Density of states near the Fermi level, change in volume per atom and distance to the site's neighbours of silver-doped crystals

Below are 13 silver-doped crystals with their density of states near the Fermi level, change in volume per atom and distance to the site's neighbours. We computed them with PBEsol, using GPAW.

| crystal | crystal structure | defect | DOS within 0.4 eV of the Fermi level (states/eV per atom) | change in volume (%) | mean distance to neighbours (Å) |
|---|---|---|---|---|---|
| Pd2Si | P-62m | Ag-doped, cell of 27 atoms | 0.166 | 0.659 | 2.53 |
| Al2Cu | P-3m1 | Ag-doped, +2% biaxial strain in the (0001) plane, cell of 27 atoms | 0.297 | 0.781 | 2.77 |
| Cu3Pt | Cu3Au type | Ag-doped, cell of 32 atoms | 0.402 | 1.317 | 2.66 |
| Ni2Ir3RuSi3 | P3m1 | Ag-doped, cell of 36 atoms | 0.687 | 0.921 | 2.67 |
| LiTlNi2 | P6_3/mmc | Ag-doped, cell of 24 atoms | 0.738 | 1.447 | 2.56 |
| Li | hcp | Ag-doped, cell of 72 atoms | 0.464 | -1.415 | 2.92 |
| Li3Pb | Fm-3m | Ag-doped, cell of 32 atoms | 0.302 | -0.937 | 2.85 |
| Al5Cu | P-3m1 | Ag-doped, cell of 24 atoms | 0.401 | 1.516 | 2.75 |
| Pd | fcc | Ag-doped, cell of 27 atoms | 1.695 | 0.462 | 2.75 |
| LiMg7 | P-6m2 | Ag-doped, cell of 32 atoms | 0.388 | -1.873 | 3.09 |
| Li3In | Fm-3m | Ag-doped, cell of 32 atoms | 0.382 | -1.395 | 2.79 |
| CuAuSn2 | R3 | Ag-doped, cell of 24 atoms | 0.339 | -0.131 | 2.77 |
| LiBeCuIr | F-43m | Ag-doped, cell of 32 atoms | 0.264 | 1.510 | 2.45 |

The distance to the site's neighbours and the change in volume per atom mostly run against each other: a larger distance to the site's neighbours usually means a smaller change in volume per atom. Compare Ag-doped Al5Cu and Ag-doped Pd2Si. Ag-doped Al5Cu has a larger distance to the site's neighbours (2.75 Å, against 2.53 Å for Ag-doped Pd2Si), but a larger change in volume per atom (1.516 %, against 0.659 %).

The 5 crystals that contain copper have a mean change in volume per atom of 0.999 %. For the others, the mean is -0.266 %. Ag-doped Al2Cu and Ag-doped Li3In have nearly the same distance to the site's neighbours (2.77 Å and 2.79 Å). Their change in volume per atom differs clearly: 0.781 % against -1.395 %.